### Table of maximum shift of a host atom and defect formation energy for point defects in crystals that contain niobium

For 16 point defects in crystals that contain niobium we calculated maximum shift of a host atom and defect formation energy with PBEsol, using VASP, and collected the results in the table.

```
crystal     crystal structure                                                                 defect  max. shift of a host atom (Å)  defect formation energy (eV)
BaNb2PbO6               Fm-3m                                      Ba interstitial, cell of 31 atoms                            1.6                          6.38
Li2NbCo3O8               R-3m                                       O interstitial, cell of 29 atoms                            0.8                          1.08
KNbO3                     R3m                                       O interstitial, cell of 36 atoms                            0.7                          1.40
Zr2HfNbO8               I-42m                                    Nb-on-Zr antisite, cell of 24 atoms                            0.4                          3.20
Li2TaNbS6                  R3                      Nb-on-Li antisite (site 2 of 2), cell of 30 atoms                            0.4                          0.05
Ti3NbO8                  P2/m                              O vacancy (site 2 of 4), cell of 23 atoms                            0.3                          5.35
NbRuO4                   Cmmm                                           Ru vacancy, cell of 23 atoms                            0.3                          0.84
Hf3NbO8                  Pmm2                              O vacancy (site 4 of 6), cell of 23 atoms                            0.3                          4.70
Hf5NbAl2C4               P3m1                                       C interstitial, cell of 37 atoms                            0.2                          0.64
NbCr2             cubic Laves                                           Nb vacancy, cell of 23 atoms                            0.1                          4.22
NbMo                     Cmm2                             Nb vacancy (site 1 of 3), cell of 23 atoms                            0.1                          3.47
NbCoSn                  I-4m2  Co vacancy, −1.5% biaxial strain in the (001) plane, cell of 23 atoms                            0.1                          2.88
TaNbC2                   P2/m                             Nb vacancy (site 2 of 2), cell of 23 atoms                            0.1                          4.86
Nb2CN                    Pmmn                                            N vacancy, cell of 31 atoms                            0.1                          1.52
TaNbN2                    P-6                      Ta-on-Nb antisite (site 3 of 3), cell of 36 atoms                            0.0                          0.00
TaNbP4                     Cm                                    Ta-on-Nb antisite, cell of 36 atoms                            0.0                          0.07
```

We see no clear relation between the defect formation energy and the maximum shift of a host atom here. Of all entries, the Ba interstitial in BaNb2PbO6 has the highest defect formation energy (6.38 eV) and the Ta-on-Nb antisite in TaNbN2 the lowest defect formation energy (0.00 eV). All defects here are neutral. Their energies are given for atoms exchanged with the pure elements.